Calculations with PET-OMat-S in UPET 0.3.1 provided the density and volume per atom of 8 crystals of four elements, which are listed in the table below. Unlike the other columns, the mean atomic mass is obtained from the formula rather than from the calculations.

| crystal | density (g/cm³) | mean atomic mass (u) | volume per atom (Å³) |
|---|---|---|---|
| Al2CoPtRu2 (P4mm) | 10.449 | 85.0 | 13.5 |
| NbWMoSi6 (Fmm2) | 7.132 | 60.1 | 14.0 |
| ZnCdIN (R3m) | 6.787 | 79.7 | 19.5 |
| Sr2CdWO6 (I4/m) | 6.616 | 56.7 | 14.2 |
| BiSbTe2Se (Cm) | 6.394 | 133.0 | 34.5 |
| HfTiPb2S6 (Pmm2) | 5.407 | 83.3 | 25.6 |
| Ba6Na2PN (P-3m1) | 3.093 | 91.5 | 49.1 |
| Na2Mg2TeC (Pmm2) | 2.625 | 39.0 | 24.7 |

- Among these crystals, Ba6Na2PN has the largest volume per atom, at 49.1 Å³, and Al2CoPtRu2 the smallest, at 13.5 Å³.
- For most pairs of crystals, the one with the larger volume per atom has the lower density.
- BiSbTe2Se and Na2Mg2TeC run against this tendency. BiSbTe2Se has the larger volume per atom of the two (34.5 Å³ and 24.7 Å³), while its density is higher (6.394 g/cm³ and 2.625 g/cm³).
- The higher density of BiSbTe2Se despite its larger volume per atom follows from its mean atomic mass, 133.0 u compared with 39.0 u for Na2Mg2TeC.